### Calculated electron affinity and minimum direct gap of films with (11-20) faces

The following data cover 9 films with (11-20) faces. Their electron affinity and minimum direct gap were calculated with revPBE+D3(BJ), using CP2K. All crystal structures were relaxed beforehand with PBE.

| crystal | crystal structure | film | electron affinity (eV) | minimum direct gap (eV) |
|---|---|---|---|---|
| InN(11-20) | wurtzite | 5.3 Å | 4.657 | 0.42 |
| InAlN2(11-20) | P3m1 | 5.0 Å | 4.295 | 0.74 |
| ZnCdSe2(11-20) | R3m | 6.3 Å | 3.758 | 1.80 |
| GaInAsN(11-20) | P3m1 | 3.7 Å | 3.671 | 1.37 |
| Al2AsP(11-20) | R3m | 4.0 Å | 3.599 | 2.26 |
| CdTe(11-20) | wurtzite | 14.0 Å | 3.508 | 1.41 |
| LaGaO3(11-20) | R-3c | 8.4 Å | 3.382 | 2.66 |
| AlB3N4(11-20) | P3m1 | 5.4 Å | 2.885 | 2.61 |
| Cs2RbKI4(11-20) | – | 11 Å, K at the surface | 1.594 | 3.59 |

On the whole, a larger minimum direct gap goes with a smaller electron affinity. Compare ZnCdSe2(11-20) with GaInAsN(11-20): the minimum direct gap is 1.80 eV for ZnCdSe2(11-20) and 1.37 eV for GaInAsN(11-20), so larger for ZnCdSe2(11-20), whereas the electron affinity of ZnCdSe2(11-20), 3.758 eV, is larger than that of GaInAsN(11-20), 3.671 eV. The largest minimum direct gap in the table belongs to Cs2RbKI4(11-20), at 3.59 eV, and the smallest to InN(11-20), at 0.42 eV.